**A table of work function, density of states near the Fermi level and surface energy for films with (100) faces**

We report the work function, density of states near the Fermi level and surface energy of 8 films with (100) faces, calculated at the PBE level with GPAW 26.7.0.

| crystal | crystal structure | film | work function (eV) | DOS within 0.2 eV of the Fermi level (states/eV per atom) | surface energy (J/m²) |
|---|---|---|---|---|---|
| HfNb3N4(100) | Imm2 | 6.0 Å | 3.813 | 0.59 | 2.40 |
| VO2(100) | rutile | 4.6 Å | 5.538 | 0.42 | 0.59 |
| Ag(100) | C2/m | 8.8 Å | 4.179 | 0.34 | 0.90 |
| ZnAl2Ni(100) | P2_1/m | 6.2 Å | 4.096 | 0.46 | 1.06 |
| ZrVSi(100) | P4/nmm | 11.1 Å | 3.895 | 0.75 | 2.46 |
| ZrGe(100) | Pnma | 10.6 Å | 2.784 | 0.58 | 2.00 |
| IrO2(100) | rutile | 11.4 Å | 6.086 | 0.83 | 1.94 |
| WMoC(100) | I-4m2 | 4.3 Å | 4.146 | 0.57 | 2.19 |

Crystals with a higher density of states near the Fermi level tend to have a higher surface energy as well. Compare IrO2(100) and HfNb3N4(100): the density of states near the Fermi level is higher for IrO2(100) (0.83 states/eV per atom against 0.59 states/eV per atom), while the surface energy of IrO2(100) is lower (1.94 J/m² against 2.40 J/m²). The density of states near the Fermi level ranges from 0.34 states/eV per atom for Ag(100) to 0.83 states/eV per atom for IrO2(100).